**Distance to the site's neighbours and maximum gap near the Fermi level of point defects in crystals that contain titanium**

For 12 point defects in crystals that contain titanium, the distance to the site's neighbours and maximum gap near the Fermi level below were computed with PBEsol using VASP 6.6.1.

| crystal | crystal structure | defect | mean distance to neighbours (Å) | max. gap near the Fermi level (eV) |
|---|---|---|---|---|
| BaTiO3 | R3m | 14.3% La | 2.73 | 1.963 |
| LaTiNO2 | I2_12_12_1 | 12.5% Cl | 2.32 | 1.321 |
| Zr2HfTiO8 | Cmmm | 25% La | 2.32 | 2.485 |
| BaSrTi2O6 | R3m | 25% Bi | 2.20 | 1.205 |
| HfTiO4 | I-4m2 | In-doped, cell of 30 atoms | 2.15 | 2.320 |
| TiO2 | rutile | 12.5% In, +1.2% biaxial strain in the (001) plane | 2.13 | 1.943 |
| SrTiO3 | P4/mbm | F-doped, cell of 30 atoms | 2.09 | 1.943 |
| MgHfTiO5 | C2/m | Zr-doped, cell of 48 atoms | 2.08 | 2.969 |
| TiSnPb2O6 | R3m | Sb-doped, cell of 30 atoms | 2.08 | 2.337 |
| TiNF | I4_1md | Nb-doped, cell of 30 atoms | 1.98 | 1.654 |
| NaLaTi2O6 | I-42m | 12.5% Nb | 1.97 | 2.181 |
| TiSiC2 | P3m1 | 12.5% V, +2% biaxial strain in the (0001) plane | 1.96 | 1.231 |

Of all entries, BaTiO3 with 14.3% La has the largest distance to the site's neighbours, at 2.73 Å, while TiSiC2 with 12.5% V has the smallest, at 1.96 Å. In this table, distance to the site's neighbours and maximum gap near the Fermi level show no clear relation. Similar in distance to the site's neighbours, at 1.97 Å and 1.96 Å, NaLaTi2O6 with 12.5% Nb and TiSiC2 with 12.5% V differ clearly in maximum gap near the Fermi level, at 2.181 eV and 1.231 eV.